Crystals that contain lanthanum: calculated mean nearest-neighbour distance and density

Using CP2K with PBE, I calculated the mean nearest-neighbour distance and density of 14 crystals that contain lanthanum, as listed below. I took the mean atomic mass directly from the formula, as it did not come out of the calculations.

```
crystal     structure  mean nearest-neighbour distance (Å)  density (g/cm³)  mean atomic mass (u)
La2Sc2SiSn       I4mm                               3.0618              5.1                  85.8
La3C2I          P-3m1                               2.7978              6.1                  94.6
LaLuAl2O6       P-3m1                               1.9552              6.1                  46.4
LaYTa2O8           Cm                               1.9866              6.2                  59.8
LaGaNi4         P-6m2                               2.5449              8.0                  73.9
NaLaPb2O6        Amm2                               2.2041              7.0                  67.2
LaBr3          P6_3/m                               3.1183              4.8                  94.7
LaGaO3         I4/mcm                               2.1002              7.0                  51.3
LaNbO4          P-4m2                               2.1685              6.3                  49.3
LaYO3            P3m1                               2.3371              6.0                  55.2
La2AlAs3        P-6m2                               2.9524              5.5                  88.3
LaInPdO4         I4mm                               2.1812              7.2                  60.6
LaAl4Co          Pmma                               2.5578              4.6                  51.0
LaLuO3           C2/m                               2.2709              8.0                  72.4
```

Crystals with a higher mean atomic mass mostly had a larger mean nearest-neighbour distance as well. This did not hold for NaLaPb2O6 compared with LaAl4Co. With a higher mean atomic mass of 67.2 u against 51.0 u, NaLaPb2O6 still had a smaller mean nearest-neighbour distance, 2.2041 Å against 2.5578 Å.

Some of these crystals exist only on paper, and calculations like these did not tell whether all of them can be made.